**Table of films that contain silicon with density of states near the Fermi level and mean nearest-neighbour distance**

Below are density of states near the Fermi level and mean nearest-neighbour distance for 13 films that contain silicon. All numbers come from our own PBE calculations in Quantum ESPRESSO 7.5.

| crystal | crystal structure | film | DOS within 0.2 eV of the Fermi level (states/eV per atom) | mean nearest-neighbour distance (Å) |
|---|---|---|---|---|
| Si3Sn3S2O10(010) | – | 10 Å, S at the surface | 0.087 | 1.9076 |
| Ti2SiC(100) | P2_1/m | 4.7 Å | 0.538 | 2.2516 |
| Ni3Si2Ge(001) | Pmmn | 14.3 Å | 0.241 | 2.3369 |
| Pt2SiGe(010) | P2_1/m | 5.5 Å | 0.471 | 2.4235 |
| Pd2Pt6Si3Ge(100) | – | 8 Å, Pd at the surface | 0.616 | 2.4343 |
| LaCoSi(100) | P4/nmm | 8.1 Å | 0.592 | 2.4643 |
| TiSi2(010) | Fddd | 8.3 Å | 0.541 | 2.5151 |
| CaMnSi(100) | P4/nmm | 7.9 Å | 0.582 | 2.5457 |
| Mo3Si4Ge2(001) | C2/m | 6.2 Å | 0.659 | 2.5781 |
| TiSi(010) | Cmmm | 12.6 Å | 0.691 | 2.6410 |
| HfSi(100) | NiAs type | 9.4 Å | 0.501 | 2.6561 |
| Ca4CdAgSi2(010) | – | 8 Å, Cd at the surface | 0.613 | 2.8548 |
| Ca4AgHgSi2(010) | – | 8 Å, Hg at the surface | 0.627 | 2.8581 |

We see a general tendency for a higher density of states near the Fermi level to go with a larger mean nearest-neighbour distance. Pd2Pt6Si3Ge(100) and HfSi(100) do not fit the tendency. With the higher density of states near the Fermi level (0.616 states/eV per atom against 0.501 states/eV per atom), Pd2Pt6Si3Ge(100) still has the smaller mean nearest-neighbour distance (2.4343 Å against 2.6561 Å). The density of states near the Fermi level is highest for TiSi(010) (0.691 states/eV per atom) and lowest for Si3Sn3S2O10(010) (0.087 states/eV per atom).